**Table of phonon-limited hole mobility at 300 K and effective hole mass for crystals of three elements**

r2SCAN calculations in VASP give the phonon-limited hole mobility at 300 K and effective hole mass shown below for 17 crystals of three elements. The mobility also draws on other calculations: HSE06 bands from VASP, and GGA electron–phonon couplings from Quantum ESPRESSO.

```
crystal                hole mobility at 300 K (cm²/(V s))  hole mass (mₑ)
Ti2CN4 (P-3m1)                                       28.7           1.437
Ga2Se2S (Cm)                                         20.3           0.818
Al2SeS2 (Imm2)                                       18.9           0.817
ZnMoN2 (P6_3/mmc)                                    68.8           0.796
PbTiO3 (P4mm)                                        61.7           0.521
MgZnS2 (R3m)                                         20.8           0.509
ZrSO (P4/nmm)                                       114.5           0.498
ZrPdGe (half-Heusler)                               150.5           0.469
TiIrAs (half-Heusler)                               160.3           0.401
NaLi2P (Heusler)                                     43.5           0.399
B2TeC (I-42d)                                       606.8           0.372
InBN2 (P-4m2)                                        80.9           0.345
ZnBeTe2 (P3m1)                                      294.2           0.333
Al2AsP (R3m)                                        237.0           0.308
SrZn2N2 (P-3m1)                                      66.3           0.282
Al4SbP3 (Amm2)                                      329.1           0.275
Ca2AuP (Heusler)                                   1098.8           0.109
```

Of all entries, Ca2AuP has the highest phonon-limited hole mobility at 300 K, at 1098.8 cm²/(V s), and Al2SeS2 the lowest, at 18.9 cm²/(V s). Crystals whose phonon-limited hole mobility at 300 K is higher tend to have a smaller effective hole mass. This does not hold for TiIrAs and SrZn2N2. Although TiIrAs has the higher phonon-limited hole mobility at 300 K (160.3 cm²/(V s) against 66.3 cm²/(V s)), its effective hole mass of 0.401 mₑ is larger than the 0.282 mₑ of SrZn2N2. Likewise, ZnMoN2 has a higher phonon-limited hole mobility at 300 K than NaLi2P (68.8 cm²/(V s) versus 43.5 cm²/(V s)) but a larger effective hole mass (0.796 mₑ versus 0.399 mₑ). Crystals that contain phosphorus (4 in all) average 427.1 cm²/(V s) in phonon-limited hole mobility at 300 K, against 130.2 cm²/(V s) for the remaining ones.